The following table covers 11 crystals of space group C2/c that contain oxygen and gives their band gap and formation energy as calculated with PBEsol in GPAW. The formula alone sets the mean atomic mass, so this column is not a calculated result.

| crystal | mean atomic mass (u) | band gap (eV) | formation energy (eV/atom) |
|---|---|---|---|
| Cu2PtO2 | 70.8 | 0.000 | -0.11 |
| InAgO | 79.6 | 0.000 | -0.30 |
| In2O3 | 55.5 | 1.229 | -1.42 |
| CsSbO2 | 71.7 | 2.375 | -1.55 |
| LaBiO4 | 68.6 | 1.007 | -2.05 |
| TaBiO4 | 75.7 | 2.959 | -2.25 |
| RbNaTiO3 | 34.1 | 3.581 | -2.47 |
| MgSiO3 | 20.1 | 4.615 | -2.83 |
| Sr2ScNbO6 | 40.9 | 3.020 | -3.23 |
| LuTaO4 | 70.0 | 3.888 | -3.27 |
| CeHfO4 | 63.8 | 1.944 | -3.46 |

In general, where the band gap is larger, the formation energy is lower. One exception is RbNaTiO3 compared with CeHfO4. Its band gap is larger (3.581 eV against 1.944 eV), while its formation energy is higher (-2.47 eV/atom against -3.46 eV/atom).